# Maximum gap near the Fermi level and maximum atomic spin moment, computed for aluminium-doped crystals

Values of maximum gap near the Fermi level and maximum atomic spin moment for 11 aluminium-doped crystals are given below. They were computed with CP2K 2026.2 using PBE. The calculations use structures previously relaxed with PBEsol.

```
crystal  crystal structure                             defect  max. gap near the Fermi level (eV)  max. spin moment of an atom (μB)
Si5GeN8                I-4         Al-doped, cell of 28 atoms                                3.57                              0.13
Ge3N4                Fd-3m         Al-doped, cell of 28 atoms                                2.12                              0.12
V2Pb3O8                 C2         Al-doped, cell of 26 atoms                                2.30                              0.38
Si2GeN4                 Cc         Al-doped, cell of 28 atoms                                3.11                              0.14
SiGeO4              C222_1         Al-doped, cell of 24 atoms                                4.42                              0.19
ZnN2O6                Pa-3         Al-doped, cell of 36 atoms                                3.05                              0.09
Ge2SnN4                R3m         Al-doped, cell of 28 atoms                                1.49                              0.11
TiSnO4               F-43m         Al-doped, cell of 24 atoms                                3.67                              0.20
Ge2SiN4              I-42d         Al-doped, cell of 28 atoms                                2.61                              0.10
CrGeTe3                  –  Al-doped, sheet, cell of 30 atoms                                0.54                              3.54
Sr2ZnN2             I4/mmm         Al-doped, cell of 25 atoms                                0.24                              0.26
```

Among the crystals listed, maximum gap near the Fermi level is largest for Al-doped SiGeO4 and smallest for Al-doped Sr2ZnN2, with 4.42 eV and 0.24 eV respectively. Across the listed crystals, maximum gap near the Fermi level and maximum atomic spin moment vary without a clear connection. The 4 crystals that contain silicon have a mean maximum gap near the Fermi level of 3.43 eV. For the others, the mean is 1.92 eV.